**Table of distance to the site's neighbours and change in volume per atom: point defects in crystals that contain tin**

Calculated with MACE-MPA-0+D3(BJ) in MACE 0.3.16, the distance to the site's neighbours and change in volume per atom of 13 point defects in crystals that contain tin are collected in the table below.

```
crystal     crystal structure                      defect  mean distance to neighbours (Å)  change in volume (%)
Sn4Se3S5                   Pm                      25% Nb                             2.54                  −3.4
ZnSn3O4                  I4mm                    8.33% Sb                             2.08                  −1.2
TiSn3Se8                P-3m1  In-doped, cell of 36 atoms                             2.74                  −0.9
SnS2                     R-3m  Sc-doped, cell of 36 atoms                             2.59                  −0.7
TiSn3Se4S4               P3m1  Zr-doped, cell of 48 atoms                             2.63                  −0.6
Si4SnC5                   R3m   N-doped, cell of 30 atoms                             1.96                  −0.4
Si5SnC6                  P3m1   N-doped, cell of 48 atoms                             1.96                  −0.4
Ca3SnO                  Pm-3m  Bi-doped, cell of 40 atoms                             3.46                   0.2
SnC               zinc blende                     6.25% B                             2.19                   0.4
Ti2Sn2SeS7               P3m1  Bi-doped, cell of 36 atoms                             2.73                   0.9
Cu2ZnSnSe4              I-42m  Mn-doped, cell of 32 atoms                             2.49                   1.1
ZnSnTe2                   R3m  Hg-doped, cell of 28 atoms                             2.79                   1.3
Si2Ge3SnN8                 Pm   V-doped, cell of 42 atoms                             1.87                   1.3
```

At 3.46 Å, the distance to the site's neighbours of Bi-doped Ca3SnO is the largest in the set, and at 1.87 Å, that of V-doped Si2Ge3SnN8 is the smallest. The distance to the site's neighbours and the change in volume per atom vary here without an evident connection.

Averaged over the 3 crystals that contain silicon, the distance to the site's neighbours is 1.93 Å, against 2.62 Å for the rest. For In-doped TiSn3Se8, the distance to the site's neighbours is 2.74 Å and the change in volume per atom −0.9 %. For Hg-doped ZnSnTe2, these are 2.79 Å and 1.3 %, close in the first but not in the second.